For 14 crystals that contain sulfur I ran PBE calculations in SIESTA. The table gives the resulting maximum zone-centre phonon frequency without LO shift, volume per atom and minimum optical phonon frequency.

\begin{tabular}{lrrrr}
\hline
crystal & structure & max. phonon at Γ, no LO shift (cm⁻¹) & volume per atom (Å³) & min. optical phonon at Γ (cm⁻¹) \\
\hline
LaTiSO2 & P4/mmm & 437.42 & 15.4 & -127.77 \\
CdZnS2 & P4/mmm & 273.54 & 19.1 & -88.63 \\
Li2HfNiS4 & P2/m & 398.47 & 17.2 & -86.50 \\
BaCd3S4 & Pm-3m & 317.89 & 24.6 & -62.05 \\
Na6LiAuS4 & C2/m & 490.08 & 23.6 & -41.11 \\
Cd2Hg2SO3 & P4/mmm & 475.92 & 15.8 & -37.14 \\
Cd6SeS5 & P3m1 & 288.99 & 26.8 & 24.52 \\
CdHgS2 & R3m & 280.81 & 26.9 & 33.50 \\
MgZn2CdS4 & P3m1 & 373.02 & 22.7 & 40.09 \\
Cd2SeS & P-4m2 & 241.29 & 28.0 & 44.39 \\
BaS & NiAs type & 235.65 & 33.3 & 46.54 \\
NiS3 & Pmmm & 387.87 & 14.7 & 140.07 \\
Zr2SN2 & P-3m1 & 575.32 & 14.8 & 152.67 \\
ScTaS2 & P-3m1 & 332.10 & 16.4 & 170.54 \\
\hline
\end{tabular}

Of all entries, BaS has the largest volume per atom (33.3 Å³) and NiS3 the smallest (14.7 Å³). A higher maximum zone-centre phonon frequency without LO shift tends to go with a smaller volume per atom, though not in every case.

One exception: Na6LiAuS4 has a higher maximum zone-centre phonon frequency without LO shift than NiS3, 490.08 cm⁻¹ against 387.87 cm⁻¹, but its volume per atom is larger, 23.6 Å³ against 14.7 Å³. I also find BaCd3S4 and CdZnS2 out of line. With 317.89 cm⁻¹ for BaCd3S4 and 273.54 cm⁻¹ for CdZnS2, BaCd3S4 has the higher maximum zone-centre phonon frequency without LO shift. Its volume per atom, 24.6 Å³, is still larger than that of CdZnS2, 19.1 Å³.

PBE tends to overestimate volumes slightly. As a result, its densities run slightly low. Negative values in the table stand for imaginary frequencies. Where one appears, I take the structure to be unstable in this form.